LDA calculations performed in SIESTA provide the densities of states near the Fermi level of the 14 crystals that contain bismuth collected here. Prior to these calculations, all structures were relaxed with PBEsol. The mean atomic mass listed in the table is obtained from the formula and does not depend on the calculations.

```json
[
  {"crystal": "GaBi (zinc blende)", "DOS within 0.2 eV of the Fermi level (states/eV per atom)": 0.102, "mean atomic mass (u)": 139.4},
  {"crystal": "Ba2NbBiO6 (P4/mmm)", "DOS within 0.2 eV of the Fermi level (states/eV per atom)": 0.113, "mean atomic mass (u)": 67.3},
  {"crystal": "Sr2NbBiO6 (P4/mmm)", "DOS within 0.2 eV of the Fermi level (states/eV per atom)": 0.126, "mean atomic mass (u)": 57.3},
  {"crystal": "Au4SiPbBi2P2 (Amm2)", "DOS within 0.2 eV of the Fermi level (states/eV per atom)": 0.353, "mean atomic mass (u)": 150.3},
  {"crystal": "InNi2AuBi (P3m1)", "DOS within 0.2 eV of the Fermi level (states/eV per atom)": 0.382, "mean atomic mass (u)": 127.6},
  {"crystal": "Ag3BiSe4 (C2/m)", "DOS within 0.2 eV of the Fermi level (states/eV per atom)": 0.383, "mean atomic mass (u)": 106.1},
  {"crystal": "ScTiAlBiO6 (R3)", "DOS within 0.2 eV of the Fermi level (states/eV per atom)": 0.394, "mean atomic mass (u)": 42.5},
  {"crystal": "MnFeBi2O6 (R3)", "DOS within 0.2 eV of the Fermi level (states/eV per atom)": 0.398, "mean atomic mass (u)": 62.5},
  {"crystal": "Cu3BiSe4 (C2/m)", "DOS within 0.2 eV of the Fermi level (states/eV per atom)": 0.404, "mean atomic mass (u)": 89.4},
  {"crystal": "GaTlBi2 (P4/mmm)", "DOS within 0.2 eV of the Fermi level (states/eV per atom)": 0.438, "mean atomic mass (u)": 173.0},
  {"crystal": "Ni3Sn2Bi2 (C2/m)", "DOS within 0.2 eV of the Fermi level (states/eV per atom)": 0.459, "mean atomic mass (u)": 118.8},
  {"crystal": "BiFeO3 (R3c)", "DOS within 0.2 eV of the Fermi level (states/eV per atom)": 0.612, "mean atomic mass (u)": 62.6},
  {"crystal": "NiBi (NiAs type)", "DOS within 0.2 eV of the Fermi level (states/eV per atom)": 0.643, "mean atomic mass (u)": 133.8},
  {"crystal": "HfAlTlBi2 (P-4m2)", "DOS within 0.2 eV of the Fermi level (states/eV per atom)": 0.697, "mean atomic mass (u)": 165.6}
]
```

HfAlTlBi2 and GaBi mark the two ends of the density of states near the Fermi level range, at 0.697 states/eV per atom and 0.102 states/eV per atom respectively. No clear relation between density of states near the Fermi level and mean atomic mass is apparent in this table.

Not all of these crystals are necessarily makeable, and calculations of this kind do not decide the matter. Some exist only on paper.